The minimum direct gaps shown here for 6 crystals that contain chlorine were obtained by calculation, with optB86b-vdW as the method and VASP 6.6.1 as the program. For the structures themselves we relied on a previous relaxation with r2SCAN. The mean atomic mass comes straight from the formula and is not an outcome of the calculations.

```
crystal          structure  minimum direct gap (eV)  mean atomic mass (u)
KClO3               P2_1/m                      5.6                    25
KClO3                  R3m                      5.2                    25
Ca2Br3Cl                Pm                      4.5                    59
CsPbCl3   cubic perovskite                      2.1                    89
Au5Cl4F             I4/mmm                      1.3                   115
Ag5Cl4F             I4/mmm                      1.1                    70
```

There is an inverse tendency here: a higher mean atomic mass usually comes with a smaller minimum direct gap. The tendency does not always hold. For CsPbCl3 the mean atomic mass is 89 u, for Ag5Cl4F it is 70 u. The minimum direct gap of CsPbCl3 is 2.1 eV, which is larger than the 1.1 eV of Ag5Cl4F.